Crystals of space group R3m: density of states near the Fermi level and Fermi velocity

Calculations with MS2 in GPAW 26.7.0 provided the density of states near the Fermi level and Fermi velocity for the 11 crystals of space group R3m in the following table. All calculations use structures relaxed beforehand with PBEsol. The column of mean atomic mass derives from the chemical formula rather than from the calculations.

```
crystal  mean atomic mass (u)  DOS within 0.2 eV of the Fermi level (states/eV per atom)  mean Fermi velocity (×10⁵ m/s)
Hf2GeSn                 137.1                                                      0.600                           2.752
SnPbAs2                 118.9                                                      0.443                           6.532
SiPbAs2                  96.3                                                      0.434                           6.874
Ni2AsI                   79.8                                                      0.940                           4.031
WSiC2                    59.0                                                      0.386                           3.437
TaSiC2                   58.3                                                      0.379                           3.687
GaCuO2                   41.3                                                      0.353                           1.872
MoSiC2                   37.0                                                      0.366                           3.192
NbSiC2                   36.3                                                      0.440                           3.389
LiNiSO                   28.4                                                      0.616                           2.545
Si3C                     24.1                                                      0.200                           7.902
```

Of all entries, Si3C has the highest Fermi velocity (7.902 ×10⁵ m/s) and GaCuO2 the lowest (1.872 ×10⁵ m/s). Sorting the entries by mean atomic mass gives no recognizable pattern in the Fermi velocity. The 3 crystals that contain arsenic have a mean Fermi velocity of 5.812 ×10⁵ m/s, while the others average 3.597 ×10⁵ m/s.